Calculations with MACE-MPA-0, carried out in MACE, yielded the volume per atom and density of the 8 crystals of space group Pmm2 shown in the table. No calculation is involved in the mean atomic mass, which is given by the formula of each crystal. The ability to make all of these crystals is not demonstrated by such calculations, and some of them are known only on paper.

```
crystal	volume per atom (Å³)	mean atomic mass (u)	density (g/cm³)
ScZrTaV	19.0	92.02	8.1
Ge2SnAs	21.7	84.72	6.5
GaIn3SbP3	27.2	78.61	4.8
FeCo3Ni3Pt	11.8	75.48	10.6
TaNb2Co8Ni	12.2	74.74	10.2
Al6Co2NiCuPt2	13.0	66.01	8.5
TiTaAl3Co6Ni	12.4	60.17	8.1
Zr3Ti4TaSi8	16.1	54.42	5.6
```

The volume per atom ranges from 11.8 Å³ for FeCo3Ni3Pt to 27.2 Å³ for GaIn3SbP3. As a rule, crystals whose volume per atom is larger have a lower density.

One departure is seen for ScZrTaV, whose volume per atom of 19.0 Å³ is larger than the 16.1 Å³ of Zr3Ti4TaSi8, while its density of 8.1 g/cm³ is higher than the 5.6 g/cm³ of Zr3Ti4TaSi8. Although more volume per atom is taken up in ScZrTaV than in Zr3Ti4TaSi8, ScZrTaV is the denser of the two. This is because its atoms are heavier on average, with a mean atomic mass of 92.02 u compared with 54.42 u. For the 4 crystals that contain cobalt, the mean volume per atom amounts to 12.3 Å³. For all others it is 21.0 Å³.